Calculations with PBEsol in the unnamed plane-wave code provided the surface energy, density of states near the Fermi level, work function and mean nearest-neighbour distance of the 12 films with (110) faces in the table.

```
crystal         crystal structure    film  surface energy (J/m²)  DOS within 0.2 eV of the Fermi level (states/eV per atom)  work function (eV)  mean nearest-neighbour distance (Å)
InAu3Sb2(110)              I4/mmm  11.2 Å                   0.50                                                      0.477                4.60                               2.7550
MgNbPt2(110)               P4/mmm   6.1 Å                   2.10                                                      0.543                4.42                               2.7422
Zr2Cu(110)                   C2/m   6.0 Å                   1.85                                                      1.028                3.46                               2.6154
V8Au(110)                  I4/mmm  18.8 Å                   3.28                                                      1.227                4.76                               2.5250
Al2NiRu(110)               P4/mmm   6.3 Å                   2.18                                                      0.490                4.87                               2.4899
IrRuSiGe(110)                P4mm   6.2 Å                   1.53                                                      0.612                4.94                               2.4691
TaAlCo2(110)              Heusler   4.2 Å                   2.40                                                      1.105                4.53                               2.3970
NbNiSi(110)          half-Heusler   6.0 Å                   2.12                                                      0.557                4.59                               2.3703
Co3Ru2Si5(110)             P4/mmm   4.1 Å                   1.60                                                      0.653                5.10                               2.3577
NiSi2(110)               fluorite   7.6 Å                   1.34                                                      0.266                4.68                               2.3093
MoB4(110)                    Immm  15.2 Å                   2.26                                                      0.185                5.16                               1.8386
VO2(110)                 P4_2/mnm   6.4 Å                   0.36                                                      0.390                5.25                               1.8001
```

In general, the work function is smaller where the mean nearest-neighbour distance is larger. Compared with TaAlCo2(110), V8Au(110) has a larger mean nearest-neighbour distance (2.5250 Å against 2.3970 Å) and nevertheless a larger work function (4.76 eV against 4.53 eV). Among the listed crystals, the work function is largest for VO2(110) (5.25 eV) and smallest for Zr2Cu(110) (3.46 eV).